A table of computed formation energy, elastic constant C13 and lattice parameter a for crystals of space group P-31m that contain nitrogen

Computed values of the formation energy, elastic constant C13 and lattice parameter a are given for 6 crystals of space group P-31m that contain nitrogen. We used PBEsol within VASP.

```
crystal  formation energy (eV/atom)  C13 (GPa)  a (Å)
Ti2N                          -1.42        131   5.12
V6CN2                         -0.95        189   4.89
Nb6CN2                        -0.94        190   5.30
Ta6CN2                        -0.92        208   5.30
V6PN2                         -0.80        179   5.15
Nb6C5N                        -0.69        195   5.32
```

The elastic constant C13 spans from 131 GPa for Ti2N to 208 GPa for Ta6CN2. In most cases, the crystals with a higher elastic constant C13 also have a larger lattice parameter a. V6CN2 and Ti2N form an exception. V6CN2 leads in elastic constant C13, with 189 GPa against 131 GPa. Its lattice parameter a is smaller nonetheless, with 4.89 Å against 5.12 Å. Moving one element down its group gives V6CN2 189 GPa, Nb6CN2 190 GPa, Ta6CN2 208 GPa. The elastic constant C13 increases steadily.